## Calculated maximum atomic spin moment and density of states near the Fermi level for point defects in crystals that contain oxygen

This table collects calculated maximum atomic spin moment and density of states near the Fermi level for 8 point defects in crystals that contain oxygen, obtained with PBEsol in VASP 6.6.1.

```
crystal      crystal structure                                     defect  max. spin moment of an atom (μB)  DOS within 0.4 eV of the Fermi level (states/eV per atom)
Mg3MnZn2O6                P3m1  O vacancy (site 4 of 6), cell of 35 atoms                               4.3                                                      0.043
LiMg6MnO8               P4/mmm                  H-doped, cell of 32 atoms                               4.0                                                      0.081
Sr3ZrTiRuO9               P3m1                                   16.7% La                               1.1                                                      0.221
Ba2NbFeO6               P4/mmm                 Sc-doped, cell of 30 atoms                               3.5                                                      0.270
Al2Co3GeO8                Imm2                 Ni-doped, cell of 28 atoms                               2.4                                                      0.390
MnCrO4                    Cmmm               Cr vacancy, cell of 23 atoms                               2.2                                                      0.421
V2O3                      R-3c                 Co-doped, cell of 40 atoms                               1.6                                                      0.592
CoNiO2                    R-3m                 Cu-doped, cell of 28 atoms                               0.5                                                      0.747
```

The maximum atomic spin moment ranges from 0.5 μB for Cu-doped CoNiO2 to 4.3 μB for the O vacancy in Mg3MnZn2O6. The density of states near the Fermi level and the maximum atomic spin moment tend to move in opposite directions: a higher density of states near the Fermi level usually goes with a smaller maximum atomic spin moment. Compared with Sr3ZrTiRuO9 with 16.7% La, Ni-doped Al2Co3GeO8 has a higher density of states near the Fermi level (0.390 states/eV per atom against 0.221 states/eV per atom) but a larger maximum atomic spin moment (2.4 μB against 1.1 μB), which runs against the trend. Grouping the crystals shows that the 3 which contain manganese reach a mean maximum atomic spin moment of 3.5 μB, against 1.8 μB for the others.